### Table of density, volume per atom and formation energy for crystals of space group Pmmn

Listed here are 6 crystals of space group Pmmn together with their density, volume per atom and formation energy, which were obtained from LDA calculations in GPAW. Unlike the other columns, the mean atomic mass comes from the formula alone, not from the calculations.

```
crystal,density (g/cm³),volume per atom (Å³),mean atomic mass (u),formation energy (eV/atom)
Nb2Se5,4.92,27.988,82.95,-0.38
Pb2SeS,8.37,26.072,131.36,-0.56
Nb2S5,3.37,24.390,49.44,-0.76
PdSi,8.15,13.695,67.25,-0.51
Nb2O5,4.71,13.392,37.97,-3.06
ZrHfO4,8.69,10.632,55.62,-3.87
```

In most cases, a larger volume per atom goes together with a higher formation energy. An exception is Pb2SeS: its volume per atom (26.072 Å³) is larger than that of PdSi (13.695 Å³), yet its formation energy, -0.56 eV/atom, is lower than that of PdSi (-0.51 eV/atom). With 27.988 Å³, Nb2Se5 shows the largest volume per atom in the table, while the smallest volume per atom, 10.632 Å³, belongs to ZrHfO4. Going down the group of the exchanged element, the volume per atom grows with every step (Nb2O5 13.392 Å³, Nb2S5 24.390 Å³, Nb2Se5 27.988 Å³).